Results of a calculation of maximum shift of a host atom, outward shift of the neighbours and defect formation energy for point defects in crystals that contain aluminium

We calculated the maximum shift of a host atom, outward shift of the neighbours and defect formation energy of 11 point defects in crystals that contain aluminium with PBEsol as implemented in VASP, and the table that follows reports the values obtained.

| crystal | crystal structure | defect | max. shift of a host atom (Å) | mean outward shift of neighbours (Å) | defect formation energy (eV) |
|---|---|---|---|---|---|
| Al2CoCu | P4/mmm | Co vacancy, cell of 31 atoms | 0.1 | -0.06 | 1.0 |
| AlIn7Sb2As6 | Pm | As vacancy (site 6 of 6), cell of 31 atoms | 0.7 | -0.12 | 2.2 |
| Al3GaSbAs2P | Pm | Ga-on-P antisite, cell of 32 atoms | 0.2 | 0.05 | 2.4 |
| Al2RhIr | P4/mmm | Al-on-Rh antisite, cell of 32 atoms | 0.1 | 0.06 | 2.7 |
| Al3InPN3 | Cm | N vacancy (site 2 of 3), cell of 23 atoms | 1.3 | 0.07 | 2.9 |
| AlInSbAs | R3m | In vacancy, cell of 27 atoms | 0.3 | -0.27 | 3.3 |
| LiAlH4 | I4_1/a | Li vacancy, cell of 59 atoms | 0.2 | 0.03 | 3.6 |
| ZnAl2O4 | spinel | Zn-on-Al antisite, cell of 28 atoms | 0.1 | 0.11 | 6.0 |
| Al2Ga3InN6 | P3m1 | In-on-N antisite (site 1 of 6), cell of 36 atoms | 0.8 | 0.44 | 6.7 |
| Sc3Al2N5 | R-3m | Sc vacancy (site 1 of 2), cell of 39 atoms | 0.1 | 0.09 | 9.4 |
| Sc3Al3WO12 | R3 | Al vacancy, cell of 37 atoms | 0.8 | 0.38 | 9.9 |

- As a rule, though not without exceptions, the crystals with a higher defect formation energy are also those with a larger outward shift of the neighbours.
- One pair that departs from this trend is the In vacancy in AlInSbAs and the Ga-on-P antisite in Al3GaSbAs2P. Although the defect formation energy of the In vacancy in AlInSbAs is higher (3.3 eV compared with 2.4 eV), its outward shift of the neighbours of -0.27 Å is smaller than the 0.05 Å found for the Ga-on-P antisite in Al3GaSbAs2P.
- Splitting the table into the 3 crystals that contain antimony and the rest, we obtain mean defect formation energy values of 2.6 eV and 5.3 eV, respectively.
- Of all the crystals listed, the Al vacancy in Sc3Al3WO12 shows the highest defect formation energy (9.9 eV) and the Co vacancy in Al2CoCu the lowest (1.0 eV).

The defects carry no charge, and their energies assume that atoms are exchanged with the pure elements.